**Crystals that contain palladium: calculated volume per atom, product of resistivity and mean free path and c-axis phonon-limited resistivity at 300 K**

The table below lists the volume per atom, product of resistivity and mean free path and c-axis phonon-limited resistivity at 300 K of 15 crystals that contain palladium. All values were calculated with PBEsol in the unnamed code.

| crystal | structure | volume per atom (Å³) | resistivity × mean free path (×10⁻¹⁶ Ω m²) | c-axis phonon-limited resistivity at 300 K (μΩ cm) |
|---|---|---|---|---|
| In2Ni3Pd | P-6m2 | 15.8 | 11.654 | 64.4 |
| Nb2Pd | P4/nmm | 16.6 | 9.784 | 30.8 |
| PdSe | NiAs type | 17.8 | 12.217 | 27.1 |
| SrPd2Ge2 | I4/mmm | 19.4 | 10.792 | 23.9 |
| PdTe | NiAs type | 21.0 | 9.390 | 16.9 |
| PdRu | P4/nmm | 14.0 | 5.238 | 16.4 |
| PdSb | NiAs type | 20.2 | 10.163 | 15.9 |
| AuPdSn4 | P4/mmm | 23.5 | 10.906 | 15.2 |
| AuPd3 | I4/mmm | 15.1 | 7.411 | 12.8 |
| NiPdGe | P4/nmm | 13.3 | 27.659 | 12.5 |
| In3NiPd | P3m1 | 18.5 | 14.632 | 11.2 |
| CaPd2P2 | I4/mmm | 16.3 | 12.944 | 10.7 |
| In2Pd | P4/mmm | 20.8 | 10.410 | 8.8 |
| Al3Pd2 | P-3m1 | 15.8 | 13.932 | 7.8 |
| InAu2Pd | I-4m2 | 17.0 | 9.400 | 7.3 |

No clear relation between the c-axis phonon-limited resistivity at 300 K and the product of resistivity and mean free path was evident in this table. The largest product of resistivity and mean free path in the table was found for NiPdGe (27.659 ×10⁻¹⁶ Ω m²), the smallest for PdRu (5.238 ×10⁻¹⁶ Ω m²).